### Calculated density, net spin moment per atom, mean nearest-neighbour distance and band gap for crystals of space group Fm-3m

For 14 crystals of space group Fm-3m I calculated the density, net spin moment per atom, mean nearest-neighbour distance and band gap with PBE, using VASP 6.6.1. The results are in the table.

| crystal | density (g/cm³) | net moment per atom (μB) | mean nearest-neighbour distance (Å) | band gap (eV) |
|---|---|---|---|---|
| CaLaRu2O6 | 6.42 | 0.3 | 2.14 | 0.0 |
| Ba2NaOsO6 | 6.63 | 0.1 | 2.15 | 0.0 |
| Ba2ZnReO6 | 7.53 | 0.1 | 2.16 | 0.0 |
| TaFePb2O6 | 9.42 | 0.5 | 2.18 | 0.3 |
| Ba2TaRuO6 | 7.99 | 0.1 | 2.19 | 0.0 |
| K2NaFeF6 | 2.97 | 0.5 | 2.20 | 1.6 |
| Ba2LaIrO6 | 7.19 | 0.2 | 2.24 | 0.0 |
| KTl2MoF6 | 5.61 | 0.3 | 2.35 | 0.5 |
| Fe3Si | 7.39 | 1.3 | 2.43 | 0.0 |
| FeCo3 | 8.59 | 2.0 | 2.44 | 0.0 |
| Cr3Fe | 7.69 | 0.5 | 2.46 | 0.0 |
| Fe3Co | 8.17 | 2.3 | 2.46 | 0.0 |
| Mn3Ga | 8.19 | 1.0 | 2.49 | 0.0 |
| FeAg3 | 9.44 | 0.7 | 2.79 | 0.0 |

There was a general tendency for a larger net spin moment per atom to go with a larger mean nearest-neighbour distance. This did not hold for CaLaRu2O6 compared with Ba2TaRuO6. With a larger net spin moment per atom of 0.3 μB against 0.1 μB, CaLaRu2O6 still had a smaller mean nearest-neighbour distance, 2.14 Å against 2.19 Å. As is usual for PBE, the volumes were probably slightly too large and the densities correspondingly slightly too low. Some of these crystals exist only on paper, and calculations like these did not tell whether all of them can be made.